**A table of density of states near the Fermi level, density and mean nearest-neighbour distance for crystals that contain carbon**

Using VASP with LAK, I calculated the density of states near the Fermi level, density and mean nearest-neighbour distance of 8 crystals that contain carbon, and these are the values. Only the mean atomic mass is not a calculated quantity here, since it follows from the formula.

```
crystal   structure  DOS within 0.2 eV of the Fermi level (states/eV per atom)  density (g/cm³)  mean nearest-neighbour distance (Å)  mean atomic mass (u)
Ta4CN3         Cmmm                                                       0.31            14.51                                2.187                  97.2
Ta2VC3        P-3m1                                                       0.40            11.66                                2.186                  74.8
HfMo2CN2       P3m1                                                       0.50            10.28                                2.189                  68.4
Nb5C2N3       P-6m2                                                       0.44             7.73                                2.250                  53.1
Nb2PC      P6_3/mmc                                                       0.33             6.80                                2.333                  57.2
HfSi2C3        P3m1                                                       0.14             5.79                                1.845                  45.1
Ti3AlC        Pm-3m                                                       0.57             4.08                                2.277                  36.5
Si2C           P3m1                                                       0.12             2.87                                1.967                  22.7
```

Broadly, the density of states near the Fermi level rises with the mean nearest-neighbour distance across the table, though not in every case. Compared with HfMo2CN2, Nb2PC has a larger mean nearest-neighbour distance (2.333 Å against 2.189 Å) and still a density of states near the Fermi level that is lower (0.33 states/eV per atom against 0.50 states/eV per atom). For Ta4CN3 the mean nearest-neighbour distance is 2.187 Å and the density of states near the Fermi level 0.31 states/eV per atom. For HfMo2CN2 the mean nearest-neighbour distance is similar at 2.189 Å, but the density of states near the Fermi level is clearly different at 0.50 states/eV per atom. At the top of the range in mean nearest-neighbour distance is Nb2PC with 2.333 Å, at the bottom HfSi2C3 with 1.845 Å.